# Computed values of volume per atom, band gap and formation energy for crystals of space group Pc

For 10 crystals of space group Pc, the volume per atom, band gap and formation energy were calculated with LDA, using VASP 6.6.1, and are given below. Unlike the other columns, the mean atomic mass followed directly from the chemical formula. The densities here were expected to be slightly too high, as LDA usually gives volumes slightly smaller than measured.

\begin{tabular}{lrrrr}
\hline
crystal & volume per atom (Å³) & mean atomic mass (u) & band gap (eV) & formation energy (eV/atom) \\
\hline
HfTiO4 & 10.421 & 48 & 2.861 & -3.7269 \\
ZrTiO4 & 10.605 & 34 & 2.919 & -3.6646 \\
ScTaO4 & 10.486 & 48 & 2.936 & -3.6000 \\
TaAlO4 & 9.533 & 45 & 3.138 & -3.3398 \\
HfGeO4 & 10.117 & 53 & 3.823 & -3.0152 \\
SrCaZnWO6 & 11.691 & 47 & 2.985 & -2.8493 \\
SnSiO4 & 15.230 & 35 & 2.673 & -2.3674 \\
Zn2SiGeN4 & 10.536 & 36 & 2.909 & -0.8152 \\
Os2P2NF & 12.647 & 79 & 0.289 & -0.4268 \\
AlGa3Sb4 & 28.041 & 90 & 0.247 & -0.1208 \\
\hline
\end{tabular}

Crystals with a larger band gap mostly had a smaller volume per atom. The tendency did not hold for SrCaZnWO6 and HfTiO4. SrCaZnWO6 had a band gap of 2.985 eV and a volume per atom of 11.691 Å³, while HfTiO4 had 2.861 eV and 10.421 Å³, so the larger band gap came with the larger volume per atom. The volume per atom ranged from 9.533 Å³ for TaAlO4 to 28.041 Å³ for AlGa3Sb4.